For 7 crystals of space group Pm-3n that contain carbon, the table gives the density and volume per atom as calculated with PBE using VASP 6.6.1. Unlike the other columns, the mean atomic mass follows directly from the formula.

```
crystal	density (g/cm³)	mean atomic mass (u)	volume per atom (Å³)
B3C	2.88	11.11	6.41
C	2.78	12.01	7.18
PC3	3.35	16.75	8.29
SiC	2.60	20.05	12.83
P3C	3.39	26.23	12.86
HfC3	9.15	53.63	9.73
Sn3C	6.64	92.04	23.03
```

The volume per atom ranges from 6.41 Å³ for B3C to 23.03 Å³ for Sn3C. Crystals with a larger volume per atom tend to have a higher mean atomic mass, though not in every case. One exception is SiC. It has a larger volume per atom than HfC3, 12.83 Å³ against 9.73 Å³, but a lower mean atomic mass, 20.05 u against 53.63 u.